Below are 16 carbon-doped crystals that contain nitrogen. For each, the change in volume per atom and distance to the site's neighbours are given. The values come from MACE-MPA-0 calculations in MACE 0.3.16.

| crystal | crystal structure | defect | change in volume (%) | mean distance to neighbours (Å) |
|---|---|---|---|---|
| BN | wurtzite | C-doped, cell of 48 atoms | 1.7 | 1.56 |
| Sc3InN4 | P4/mmm | C-doped, cell of 32 atoms | 1.1 | 2.30 |
| Hf3Si3N8 | R3 | C-doped, cell of 28 atoms | 1.0 | 1.86 |
| Si5GeN8 | I-4 | C-doped, cell of 28 atoms | 0.9 | 1.82 |
| YSc2N3 | Immm | C-doped, cell of 30 atoms | 0.8 | 2.36 |
| ScAlN2 | R3m | C-doped, cell of 28 atoms | 0.8 | 2.08 |
| YAl3In2N6 | P3m1 | C-doped, cell of 48 atoms | 0.6 | 2.24 |
| Zn4Si3GeN8 | P1 | C-doped, cell of 32 atoms | 0.6 | 1.81 |
| LuTiN2 | P4/mmm | C-doped, cell of 32 atoms | 0.6 | 2.23 |
| MgSiN2 | P3m1 | C-doped, cell of 36 atoms | 0.6 | 1.91 |
| Hf3Pb3N8 | Imm2 | C-doped, cell of 28 atoms | 0.5 | 2.28 |
| Al2GaInN4 | P-42m | C-doped, cell of 32 atoms | 0.5 | 2.01 |
| ZnSiN2 | R3m | C-doped, cell of 28 atoms | 0.5 | 1.75 |
| TaNb2N3 | Cm | C-doped, cell of 36 atoms | 0.3 | 2.24 |
| AlGa3P2N2 | P3m1 | C-doped, cell of 32 atoms | 0.0 | 2.03 |
| B2PN | P-4m2 | C-doped, cell of 32 atoms | -2.8 | 1.66 |

C-doped BN has the largest change in volume per atom in the table, 1.7 %. C-doped B2PN has the smallest change in volume per atom, -2.8 %. No consistent relation between the change in volume per atom and the distance to the site's neighbours appears in this set.